Table of band gaps for crystals that contain aluminium

Here we look at 9 crystals that contain aluminium. Their band gaps were calculated with HSE06@PBE in GPAW and are given in the table. The geometries were not relaxed in this step, but earlier with PBE. Note for the mean atomic mass: it comes from the formula alone, not from the calculations.

```
crystal             band gap (eV)  mean atomic mass (u)
LaLuAl2O6 (P4/mmm)          4.894                 46.38
LuAl2BiO6 (R32)             3.745                 53.39
Al6As5P (P3m1)              2.307                 47.29
AlGaIn2P4 (Pmm2)            1.896                 56.28
Al2In3BN6 (P31m)            1.838                 41.11
Li2AlAgN2 (Pmn2_1)          1.407                 29.46
AlIn2N3 (P3m1)              1.225                 49.77
Al5GaSb6 (P3m1)             1.153                 77.93
Al2SbP (F-43m)              0.942                 51.67
```

The band gap spans from 0.942 eV for Al2SbP to 4.894 eV for LaLuAl2O6. Sorting by band gap leaves the mean atomic mass without a clear pattern.